### Minimum optical phonon frequency, volume per atom and minimum direct gap of crystals that contain zirconium

The following table reports the minimum optical phonon frequency, volume per atom and minimum direct gap of 6 crystals that contain zirconium. All values were computed at the r2SCAN level with the unnamed plane-wave code.

| crystal | min. optical phonon at Γ (cm⁻¹) | volume per atom (Å³) | minimum direct gap (eV) |
|---|---|---|---|
| ZrSnO3 (R3m) | 149.9 | 14.7 | 3.2 |
| ZrHf3O8 (P2/m) | 80.0 | 12.6 | 4.3 |
| SrZrAl2O6 (I-42m) | -233.0 | 10.1 | 3.3 |
| Zr2HfTiO8 (C222) | 96.1 | 13.5 | 3.5 |
| ZrTiSi2O8 (Immm) | 54.9 | 9.7 | 1.8 |
| ZrPtSi (half-Heusler) | 209.6 | 19.0 | 2.2 |

In general, a higher minimum optical phonon frequency is accompanied by a larger volume per atom. An exception is ZrTiSi2O8: its minimum optical phonon frequency (54.9 cm⁻¹) is higher than that of SrZrAl2O6 (-233.0 cm⁻¹), yet its volume per atom (9.7 Å³) is smaller than that of SrZrAl2O6 (10.1 Å³). As is customary, an imaginary phonon frequency is given in the table as a negative value, which signals that the structure is not stable in its present form.